This table lists 9 crystals that contain zinc together with their density, Poisson's ratio and bulk modulus, each computed with PET-OMAD-S as implemented in UPET.

```
crystal	structure	density (g/cm³)	Poisson's ratio	bulk modulus (GPa)
Li4MgZn3As4	P-43m	4.316	0.2080	54
NaZn2	cubic Laves	4.770	0.2630	40
CaZn3O4	Pm-3m	5.829	0.2798	162
MgZnGe2As4	I-4	4.714	0.2951	59
Zn4Se3S	P-43m	5.111	0.3033	65
Mg2ZnAg	Heusler	5.293	0.3242	62
ZnSiO3	R-3	5.215	0.3442	201
ZnCd5SeS5	P3m1	4.926	0.3633	60
ZnCdO2	P-4m2	6.311	0.3992	122
```

Across the table, the bulk modulus spans from 40 GPa in NaZn2 up to 201 GPa in ZnSiO3. On the whole, the data show a positive tendency, with a higher bulk modulus mostly found alongside a higher density. ZnCdO2 and ZnSiO3 run counter to this tendency. The density of ZnCdO2 (6.311 g/cm³) exceeds that of ZnSiO3 (5.215 g/cm³), whereas the bulk modulus of ZnCdO2 (122 GPa) is lower than that of ZnSiO3 (201 GPa). The density of Mg2ZnAg (5.293 g/cm³) is very close to that of ZnSiO3 (5.215 g/cm³), whereas their bulk moduli are distinctly different, at 62 GPa and 201 GPa respectively.